Calculated distance to the site's neighbours and change in volume per atom for point defects in crystals that contain zinc

The distance to the site's neighbours and change in volume per atom of 17 point defects in crystals that contain zinc were computed in UPET at the PET-OMat-S+D3(BJ) level and are listed here.

```
crystal,crystal structure,defect,mean distance to neighbours (Å),change in volume (%)
Zn4CdS5,R3m,20% N,2.303,-4.65
Zn3HgTe4,Amm2,25% Sb,2.677,-1.16
MgZn3O4,P3m1,"Li-doped, −2% biaxial strain in the (0001) plane, cell of 32 atoms",1.942,-0.80
Li4Zn4As3P,P-43m,"Si-doped, cell of 24 atoms",2.468,-0.39
ZnGa2S4,I-4,"Co-doped, cell of 35 atoms",2.236,-0.36
Mg2Zn2HgSe5,I-4m2,"P-doped, cell of 50 atoms",2.421,-0.23
Cu2ZnSnS4,I-4,"Se-doped, cell of 40 atoms",2.470,-0.12
Zn6SeS5,P3m1,20% P,2.365,0.23
ZnS,zinc blende,6.25% P,2.273,0.57
MgZnW2O8,P2,"N-doped, cell of 24 atoms",1.875,0.60
MgZnCl4,P-4m2,3.12% Se,2.386,0.62
Mg3Zn5O8,Cm,"Ga-doped, cell of 32 atoms",1.900,0.97
Zn3Te2Se,I-4m2,"I-doped, cell of 30 atoms",2.835,1.24
Zn6TeS5,P3m1,"Br-doped, cell of 48 atoms",2.650,1.67
ZnIn2S4,I-4,25% Sn,2.577,1.96
ZnGeN2,R-3m,"In-doped, cell of 28 atoms",2.251,2.44
MgZnF4,Cmmm,"In-doped, cell of 24 atoms",2.239,5.43
```

In-doped MgZnF4 has the largest change in volume per atom, 5.43 %, while Zn4CdS5 with 20% N has the smallest, -4.65 %. The distance to the site's neighbours and the change in volume per atom vary here without an evident connection.